Computed values: formation energy, transverse speed of sound and Poisson's ratio of crystals of space group C2/m

The table lists the formation energy, transverse speed of sound and Poisson's ratio of 16 crystals of space group C2/m. All values were calculated with PET-OMat-S in UPET.

<table>
<tr><th>crystal</th><th>formation energy (eV/atom)</th><th>transverse speed of sound (km/s)</th><th>Poisson's ratio</th></tr>
<tr><td>Nb5Ag3</td><td>0.305</td><td>1.950</td><td>0.385</td></tr>
<tr><td>TaW4</td><td>-0.064</td><td>2.481</td><td>0.318</td></tr>
<tr><td>TaW2Mo</td><td>-0.087</td><td>2.488</td><td>0.328</td></tr>
<tr><td>TiMo2SnS8</td><td>-0.663</td><td>2.500</td><td>0.234</td></tr>
<tr><td>MnNiSb6</td><td>-0.079</td><td>2.510</td><td>0.211</td></tr>
<tr><td>Ta2W2Mo3</td><td>-0.094</td><td>2.556</td><td>0.329</td></tr>
<tr><td>Hf2Nb4C3</td><td>-0.554</td><td>2.632</td><td>0.333</td></tr>
<tr><td>FeRu5Sn6</td><td>-0.050</td><td>2.669</td><td>0.292</td></tr>
<tr><td>NbAs2</td><td>-0.477</td><td>3.112</td><td>0.238</td></tr>
<tr><td>VCo4Mo</td><td>-0.009</td><td>3.156</td><td>0.307</td></tr>
<tr><td>Hf2W3Si10</td><td>-0.289</td><td>3.459</td><td>0.240</td></tr>
<tr><td>Al5Co2Ru3</td><td>-0.628</td><td>3.855</td><td>0.260</td></tr>
<tr><td>TaW2Si6</td><td>-0.354</td><td>4.002</td><td>0.201</td></tr>
<tr><td>Y2ScAl2InN6</td><td>-1.123</td><td>4.324</td><td>0.191</td></tr>
<tr><td>Ti5MoN6</td><td>-1.526</td><td>4.861</td><td>0.276</td></tr>
<tr><td>YSc4N5</td><td>-1.899</td><td>5.489</td><td>0.195</td></tr>
</table>

Where the formation energy is higher, the transverse speed of sound is mostly lower. Check VCo4Mo and TiMo2SnS8 for yourself. VCo4Mo has the higher formation energy (-0.009 eV/atom, against -0.663 eV/atom for TiMo2SnS8), yet its transverse speed of sound (3.156 km/s) is higher than that of TiMo2SnS8 (2.500 km/s). The formation energy is highest for Nb5Ag3 and lowest for YSc4N5. The values are 0.305 eV/atom and -1.899 eV/atom. Averaged over the 3 crystals that contain nitrogen, the formation energy is -1.516 eV/atom. Averaged over the others, it is -0.234 eV/atom.